Point defects in crystals that contain oxygen: distance to the site's neighbours and change in volume per atom

Computed with r2SCAN (unnamed code): distance to the site's neighbours and change in volume per atom for 9 point defects in crystals that contain oxygen.

| crystal | crystal structure | defect | mean distance to neighbours (Å) | change in volume (%) |
|---|---|---|---|---|
| GdBi2ClO4 | P4/mmm | 12.5% Sn, −3% biaxial strain in the (001) plane | 2.0848 | -0.6 |
| LaNbO4 | I4_1/a | 10% Ce | 2.4897 | -0.3 |
| RbReO4 | I4_1/a | Mo-doped, cell of 48 atoms | 1.7724 | 0.1 |
| SrCaO4 | C2 | Yb-doped, cell of 54 atoms | 2.3925 | 0.1 |
| CaCuO2 | P4/mmm | N-doped, cell of 32 atoms | 1.8666 | 0.3 |
| SrSnO3 | Pnma | 25% In | 2.1362 | 2.1 |
| LiNbO3 | R3c | Gd-doped, cell of 40 atoms | 2.2252 | 2.9 |
| BaTiO3 | Amm2 | Gd-doped, cell of 40 atoms | 2.2359 | 4.8 |
| SnO2 | Pbcn | As-doped, cell of 24 atoms | 2.2856 | 8.9 |

In this set, the change in volume per atom shows no clear trend with the distance to the site's neighbours. At 2.4897 Å, the distance to the site's neighbours of LaNbO4 with 10% Ce is the largest here. The distance to the site's neighbours of Mo-doped RbReO4, 1.7724 Å, is the smallest.